### Crystals that contain silicon and their volume per atom and formation energy

This table covers 19 crystals that contain silicon. For each, it gives the volume per atom and formation energy. We calculated them with PBEsol in GPAW.

```json
[
  {"crystal": "TiNbSi2 (Pmm2)", "volume per atom (Å³)": 14.86, "formation energy (eV/atom)": -0.5198},
  {"crystal": "Si4GeSnC2 (I-4)", "volume per atom (Å³)": 15.83, "formation energy (eV/atom)": 0.2316},
  {"crystal": "Si3GeC2 (C222)", "volume per atom (Å³)": 13.33, "formation energy (eV/atom)": 0.2186},
  {"crystal": "Si3PbC4 (Amm2)", "volume per atom (Å³)": 12.07, "formation energy (eV/atom)": 0.3347},
  {"crystal": "Cu4SiGeO8 (I-4m2)", "volume per atom (Å³)": 10.73, "formation energy (eV/atom)": -1.1598},
  {"crystal": "ZrTi2MoSi4 (Pmmm)", "volume per atom (Å³)": 15.04, "formation energy (eV/atom)": -0.4781},
  {"crystal": "Si3Ge2CN8 (Pm)", "volume per atom (Å³)": 10.42, "formation energy (eV/atom)": -0.4441},
  {"crystal": "ZrTi2NbSi4 (Pmmm)", "volume per atom (Å³)": 15.35, "formation energy (eV/atom)": -0.5518},
  {"crystal": "ZrCo6SiGe5 (P-6m2)", "volume per atom (Å³)": 12.64, "formation energy (eV/atom)": -0.4592},
  {"crystal": "SiGe3O8 (C2)", "volume per atom (Å³)": 14.62, "formation energy (eV/atom)": -1.9035},
  {"crystal": "TaSi5SnC5 (P3m1)", "volume per atom (Å³)": 12.62, "formation energy (eV/atom)": 0.1929},
  {"crystal": "Si3SnSe4S4 (P1)", "volume per atom (Å³)": 25.07, "formation energy (eV/atom)": -0.4739},
  {"crystal": "SiGe5SnC5 (Pm)", "volume per atom (Å³)": 13.96, "formation energy (eV/atom)": 0.6662},
  {"crystal": "SiSn3C4 (P-43m)", "volume per atom (Å³)": 14.30, "formation energy (eV/atom)": 0.5537},
  {"crystal": "CoSi2 (I4/mmm)", "volume per atom (Å³)": 11.78, "formation energy (eV/atom)": -0.2073},
  {"crystal": "Zr2SiGeO8 (I-4)", "volume per atom (Å³)": 10.11, "formation energy (eV/atom)": -2.8963},
  {"crystal": "Ti3Nb3Si2C4 (P3m1)", "volume per atom (Å³)": 12.25, "formation energy (eV/atom)": -0.7885},
  {"crystal": "SiSn2CO8 (Cmmm)", "volume per atom (Å³)": 10.97, "formation energy (eV/atom)": -1.3955},
  {"crystal": "HfTi2VSi4 (Pmm2)", "volume per atom (Å³)": 14.90, "formation energy (eV/atom)": -0.5049}
]
```

The formation energy is highest for SiGe5SnC5, at 0.6662 eV/atom. It is lowest for Zr2SiGeO8, at -2.8963 eV/atom. There is no clear trend between the formation energy and the volume per atom among these crystals. The formation energy of ZrTi2MoSi4 (-0.4781 eV/atom) is close to that of Si3SnSe4S4 (-0.4739 eV/atom). The volume per atom is not. It is 15.04 Å³ for ZrTi2MoSi4 and 25.07 Å³ for Si3SnSe4S4.